**Calculated band gap and ionisation energy of sheets that contain tellurium**

This table contains calculated band gap and ionisation energy for 8 sheets that contain tellurium. Method: vdW-DF-cx. Program: SIESTA.

<table>
<tr><th>crystal</th><th>form</th><th>band gap (eV)</th><th>ionisation energy (eV)</th></tr>
<tr><td>Bi2TeSe2</td><td>turned 180°, Se over Te</td><td>0.794</td><td>5.627</td></tr>
<tr><td>InTe</td><td>single layer</td><td>1.662</td><td>5.423</td></tr>
<tr><td>GaTe</td><td>single layer</td><td>1.582</td><td>5.248</td></tr>
<tr><td>MoTe2</td><td>3 layers</td><td>0.836</td><td>4.858</td></tr>
<tr><td>GeBi2Te4</td><td>2 layers</td><td>0.677</td><td>4.853</td></tr>
<tr><td>MnBi2Te4</td><td>2 layers</td><td>0.714</td><td>4.769</td></tr>
<tr><td>GeSnSb4Te8</td><td>single layer</td><td>0.633</td><td>4.755</td></tr>
<tr><td>MoTeSe</td><td>2 layers</td><td>0.670</td><td>4.225</td></tr>
</table>

Of all entries, InTe has the largest band gap, 1.662 eV, and GeSnSb4Te8 the smallest band gap, 0.633 eV. Where the band gap is larger, the ionisation energy is mostly higher as well. Against the trend, GaTe, although its band gap (1.582 eV) is larger than that of Bi2TeSe2 (0.794 eV), has an ionisation energy of 5.248 eV, which is lower than the 5.627 eV of Bi2TeSe2.